The following values of band gap, ionisation energy and electron affinity were computed for 6 films that contain arsenic. All calculations were performed with BLYP in VASP. All structures used here had been relaxed beforehand, with PBEsol.

```
crystal	crystal structure	film	band gap (eV)	ionisation energy (eV)	electron affinity (eV)
Al2SbAs(110)	–	8 Å, Sb at the surface	0.646	4.49	3.84
AlAs(110)	–	8 Å, As at the surface	1.271	5.16	3.88
Al2AsP(110)	–	8 Å, P at the surface	1.367	5.31	3.95
In2AsP(11-20)	P3m1	6.3 Å	1.109	5.07	3.96
ZnSnSbAs(11-20)	R3m	10.6 Å	0.385	4.57	4.18
BiAsO4(001)	I4_1/a	5.8 Å	2.717	7.08	4.36
```

A tendency can be seen in the table: where the band gap is larger, the ionisation energy is usually higher too. An exception to this is found in Al2SbAs(110) and ZnSnSbAs(11-20). The band gap of Al2SbAs(110) is larger (0.646 eV against 0.385 eV), yet its ionisation energy is lower, at 4.49 eV compared with 4.57 eV.